### How crystals of space group Amm2 compare in bulk modulus, estimated Vickers hardness and Poisson's ratio

Calculations with MACE-MPA-0+D3(BJ) in MACE 0.3.16 supply the bulk modulus, estimated Vickers hardness and Poisson's ratio of 7 crystals of space group Amm2, which the following table sets side by side.

| crystal | bulk modulus (GPa) | estimated Vickers hardness (GPa) | Poisson's ratio |
|---|---|---|---|
| Al4AsP3 | 100.1 | 6 | 0.32 |
| Ga4AsP3 | 83.2 | 6 | 0.29 |
| GaIn3P4 | 74.1 | 5 | 0.31 |
| In4AsP3 | 68.5 | 4 | 0.33 |
| GaIn3As2P2 | 66.2 | 4 | 0.33 |
| GaIn3As3P | 60.2 | 4 | 0.33 |
| GaIn3As4 | 58.2 | 3 | 0.33 |

Al4AsP3 has the highest bulk modulus in the table, 100.1 GPa, while GaIn3As4 has the lowest, 58.2 GPa. Crystals with a higher bulk modulus mostly have a higher estimated Vickers hardness as well. Each step down the group brings a smaller value of the bulk modulus: Al4AsP3 100.1 GPa, Ga4AsP3 83.2 GPa, In4AsP3 68.5 GPa.